The table below gives the change in volume per atom, substitution energy and distance to the site's neighbours of 9 hydrogen-doped crystals, all calculated with HSE06 in the unnamed plane-wave code.

| crystal | crystal structure | defect | change in volume (%) | substitution energy (eV) | mean distance to neighbours (Å) |
|---|---|---|---|---|---|
| BaTiO3 | R3m | H-doped, cell of 35 atoms | −2.007 | 4.55 | 2.184 |
| SrSiO3 | cubic perovskite | H-doped, cell of 40 atoms | 1.690 | 5.75 | 1.951 |
| Si2N2O | Cmc2_1 | H-doped, cell of 60 atoms | 0.745 | 6.91 | 1.716 |
| ZrSiO4 | I4_1/amd | H-doped, cell of 36 atoms | 0.927 | 6.64 | 1.469 |
| MgAl2O4 | Cmcm | H-doped, cell of 70 atoms | 0.664 | 7.75 | 2.006 |
| Ge | P6_3/mmc | H-doped, cell of 48 atoms | −1.286 | 2.60 | 2.450 |
| WN | WC type | H-doped, cell of 36 atoms | −0.374 | −0.70 | 2.176 |
| Ca2SiO4 | I4/mmm | H-doped, cell of 35 atoms | 1.083 | 6.88 | 1.843 |
| Y2Si2O7 | P2_1/m | H-doped, cell of 44 atoms | −0.351 | 6.80 | 1.746 |

H-doped SrSiO3 has the largest change in volume per atom in the table (1.690 %). The smallest change in volume per atom belongs to H-doped BaTiO3 (−2.007 %). The distance to the site's neighbours and the change in volume per atom mostly run opposite: where the distance to the site's neighbours is larger, the change in volume per atom tends to be smaller. Not every pair follows the tendency. H-doped SrSiO3 has a larger distance to the site's neighbours than H-doped Si2N2O (1.951 Å against 1.716 Å), yet its change in volume per atom of 1.690 % is larger than the 0.745 % of H-doped Si2N2O. The defects are neutral, and their energies are for atoms exchanged with the pure elements.